**Films that contain carbon, calculated surface energy, density of states near the Fermi level, work function and mean nearest-neighbour distance**

Below are the calculated surface energy, density of states near the Fermi level, work function and mean nearest-neighbour distance of 16 films that contain carbon. All values were obtained with PBE in VASP 6.6.1.

```json
[
  {"crystal": "V2CN(110)", "crystal structure": "P4/mmm", "film": "8.3 Å", "surface energy (J/m²)": 1.09, "DOS within 0.2 eV of the Fermi level (states/eV per atom)": 0.81, "work function (eV)": 3.974, "mean nearest-neighbour distance (Å)": 2.00},
  {"crystal": "LiBC5(010)", "crystal structure": "Amm2", "film": "3.8 Å", "surface energy (J/m²)": 3.48, "DOS within 0.2 eV of the Fermi level (states/eV per atom)": 0.17, "work function (eV)": 5.682, "mean nearest-neighbour distance (Å)": 1.46},
  {"crystal": "Si3GeC2(100)", "crystal structure": "I-4m2", "film": "4.9 Å", "surface energy (J/m²)": 1.35, "DOS within 0.2 eV of the Fermi level (states/eV per atom)": 0.34, "work function (eV)": 4.954, "mean nearest-neighbour distance (Å)": 1.96},
  {"crystal": "TaNbVC3(010)", "crystal structure": "Imm2", "film": "6.6 Å", "surface energy (J/m²)": 1.37, "DOS within 0.2 eV of the Fermi level (states/eV per atom)": 0.50, "work function (eV)": 3.689, "mean nearest-neighbour distance (Å)": 2.11},
  {"crystal": "ZrHfCN(110)", "crystal structure": "P4/mmm", "film": "9.2 Å", "surface energy (J/m²)": 1.43, "DOS within 0.2 eV of the Fermi level (states/eV per atom)": 0.20, "work function (eV)": 2.992, "mean nearest-neighbour distance (Å)": 2.22},
  {"crystal": "Hf3CN2(100)", "crystal structure": "C2/m", "film": "4.9 Å", "surface energy (J/m²)": 3.50, "DOS within 0.2 eV of the Fermi level (states/eV per atom)": 0.63, "work function (eV)": 3.760, "mean nearest-neighbour distance (Å)": 2.23},
  {"crystal": "Zr4C3N(11-20)", "crystal structure": "R-3m", "film": "6.6 Å", "surface energy (J/m²)": 3.01, "DOS within 0.2 eV of the Fermi level (states/eV per atom)": 0.37, "work function (eV)": 3.030, "mean nearest-neighbour distance (Å)": 2.16},
  {"crystal": "TaNbC2(10-10)", "crystal structure": "R-3m", "film": "4.6 Å", "surface energy (J/m²)": 3.40, "DOS within 0.2 eV of the Fermi level (states/eV per atom)": 0.48, "work function (eV)": 4.402, "mean nearest-neighbour distance (Å)": 2.06},
  {"crystal": "LaC2(110)", "crystal structure": "I4/mmm", "film": "11.2 Å", "surface energy (J/m²)": 0.55, "DOS within 0.2 eV of the Fermi level (states/eV per atom)": 0.38, "work function (eV)": 2.389, "mean nearest-neighbour distance (Å)": 1.75},
  {"crystal": "TaNb2C3(001)", "crystal structure": "Immm", "film": "9.5 Å", "surface energy (J/m²)": 2.92, "DOS within 0.2 eV of the Fermi level (states/eV per atom)": 0.38, "work function (eV)": 3.775, "mean nearest-neighbour distance (Å)": 2.17},
  {"crystal": "TaVC(11-20)", "crystal structure": "P3m1", "film": "6.1 Å", "surface energy (J/m²)": 3.38, "DOS within 0.2 eV of the Fermi level (states/eV per atom)": 1.02, "work function (eV)": 3.582, "mean nearest-neighbour distance (Å)": 2.03},
  {"crystal": "Hf2TiCN2(10-10)", "crystal structure": "P-3m1", "film": "5.5 Å", "surface energy (J/m²)": 2.73, "DOS within 0.2 eV of the Fermi level (states/eV per atom)": 0.56, "work function (eV)": 3.665, "mean nearest-neighbour distance (Å)": 2.03},
  {"crystal": "Nb2CS(010)", "crystal structure": "Imm2", "film": "6.4 Å", "surface energy (J/m²)": 1.73, "DOS within 0.2 eV of the Fermi level (states/eV per atom)": 0.39, "work function (eV)": 4.886, "mean nearest-neighbour distance (Å)": 2.19},
  {"crystal": "HfWC(11-20)", "crystal structure": "P3m1", "film": "6.2 Å", "surface energy (J/m²)": 2.96, "DOS within 0.2 eV of the Fermi level (states/eV per atom)": 0.65, "work function (eV)": 3.446, "mean nearest-neighbour distance (Å)": 2.10},
  {"crystal": "RbC8(10-10)", "crystal structure": "P6/mmm", "film": "12.9 Å", "surface energy (J/m²)": 2.36, "DOS within 0.2 eV of the Fermi level (states/eV per atom)": 0.46, "work function (eV)": 2.836, "mean nearest-neighbour distance (Å)": 1.63},
  {"crystal": "Ta3CN2(010)", "crystal structure": "Amm2", "film": "4.6 Å", "surface energy (J/m²)": 3.13, "DOS within 0.2 eV of the Fermi level (states/eV per atom)": 1.06, "work function (eV)": 4.303, "mean nearest-neighbour distance (Å)": 2.03}
]
```

Of the crystals listed, Hf3CN2(100) has the largest mean nearest-neighbour distance (2.23 Å) and LiBC5(010) the smallest mean nearest-neighbour distance (1.46 Å). Within this set, the surface energy does not follow the mean nearest-neighbour distance in any clear way. Although TaNb2C3(001) and Nb2CS(010) differ little in mean nearest-neighbour distance, with 2.17 Å and 2.19 Å, the surface energy is 2.92 J/m² for TaNb2C3(001) and 1.73 J/m² for Nb2CS(010).